**Data on mean nearest-neighbour distance, formation energy and band gap for crystals that contain sodium**

Covered here: 10 crystals that contain sodium, each with its mean nearest-neighbour distance, formation energy and band gap as calculated by PBE+D4 in VASP 6.6.1.

| crystal | mean nearest-neighbour distance (Å) | formation energy (eV/atom) | band gap (eV) |
|---|---|---|---|
| NaLi2Sb (Heusler) | 2.9310 | -0.555 | 0.7 |
| NaAuO (Cmme) | 2.0747 | -0.721 | 1.7 |
| Na2S (P6_3/mmc) | 2.8256 | -1.023 | 1.8 |
| NaSr3BiO6 (R-3c) | 2.2650 | -2.217 | 1.8 |
| Na2S (Pnma) | 2.7711 | -1.082 | 2.2 |
| Na2S (antifluorite) | 2.8180 | -1.111 | 2.5 |
| NaSr3SbO6 (R-3c) | 2.1957 | -2.452 | 3.0 |
| NaBr (rock salt) | 2.9712 | -1.749 | 4.2 |
| Na6S2ClO8F (Fm-3m) | 1.8611 | -2.011 | 4.9 |
| NaHF2 (R-3m) | 1.4420 | -2.291 | 6.9 |

Among all entries, NaHF2 shows the largest band gap (6.9 eV) and NaLi2Sb the smallest (0.7 eV). Sorting by formation energy shows a tendency: the higher the formation energy, the smaller the band gap, with some departures. Consider Na2S (antifluorite) and NaSr3BiO6. Although the formation energy of Na2S (antifluorite) is higher (-1.111 eV/atom against -2.217 eV/atom), its band gap is larger: 2.5 eV against 1.8 eV. Also against the trend: Na6S2ClO8F has a higher formation energy than NaSr3SbO6 (-2.011 eV/atom vs. -2.452 eV/atom) but a larger band gap (4.9 eV vs. 3.0 eV).